The following table summarizes the band gap and formation energy calculated for 6 crystals with the zinc-blende structure, where every calculation used PBEsol in the unnamed code.

```
crystal,band gap (eV),formation energy (eV/atom)
PbSe,0.5,-0.266
KCl,4.8,-1.887
LiF,7.7,-2.924
PbS,0.6,-0.281
BaO,2.3,-2.531
LiH,4.0,-0.381
```

In general, a larger band gap goes along with a lower formation energy in this set. For KCl and BaO the tendency does not hold. With 4.8 eV, the band gap of KCl is larger than the 2.3 eV of BaO, yet its formation energy, -1.887 eV/atom, is higher than -2.531 eV/atom. Of all entries, LiF shows the largest band gap, 7.7 eV, and PbSe the smallest, 0.5 eV.